# Computed maximum shift of a host atom and defect formation energy for a set of lithium interstitials

We calculated the maximum shift of a host atom and defect formation energy of 16 lithium interstitials with PET-OMAD-S as implemented in UPET 0.3.1, and the values are collected in the table.

| crystal | crystal structure | defect | max. shift of a host atom (Å) | defect formation energy (eV) |
|---|---|---|---|---|
| Ta2O5 | Cmmm | Li interstitial, cell of 29 atoms | 0.1 | -2.109 |
| TiO2 | P4_2/mnm | Li interstitial, cell of 25 atoms | 0.2 | -1.286 |
| ZnCd5Se3S3 | P3m1 | Li interstitial, cell of 49 atoms | 0.1 | -1.066 |
| ZnHg2Te3 | C2 | Li interstitial, cell of 25 atoms | 0.6 | -1.031 |
| Cd2TeS | P3m1 | Li interstitial, −0.75% biaxial strain in the (0001) plane, cell of 37 atoms | 0.1 | -0.811 |
| ZnCd3Te4 | P-43m | Li interstitial, cell of 33 atoms | 0.1 | -0.743 |
| MgPbTeSe | R3m | Li interstitial, cell of 29 atoms | 0.2 | -0.549 |
| CuScO2 | R-3m | Li interstitial, cell of 29 atoms | 0.4 | -0.504 |
| LiTi2O4 | spinel | Li interstitial, cell of 29 atoms | 1.3 | -0.435 |
| Li2Si | R-3m | Li interstitial, cell of 25 atoms | 0.1 | -0.411 |
| SiGe2Sn | Pmm2 | Li interstitial, cell of 33 atoms | 0.1 | -0.309 |
| SiPbC2 | R3m | Li interstitial, −1% biaxial strain in the (0001) plane, cell of 29 atoms | 0.1 | -0.104 |
| GaAs | Pa-3 | Li interstitial, cell of 33 atoms | 0.3 | 0.042 |
| Sc2CO | P-6m2 | Li interstitial, cell of 33 atoms | 0.1 | 0.426 |
| AlB4Sb4N | R3m | Li interstitial, cell of 31 atoms | 0.8 | 0.431 |
| SiC | wurtzite | Li interstitial, +1.5% biaxial strain in the (0001) plane, cell of 37 atoms | 0.1 | 1.017 |

Within this table, the maximum shift of a host atom could not be predicted from the defect formation energy. With 1.017 eV, the Li interstitial in SiC showed the highest defect formation energy of all entries. At the other end, the defect formation energy of the Li interstitial in Ta2O5 was -2.109 eV.

All defects were neutral, and their energies refer to atoms exchanged with the pure elements.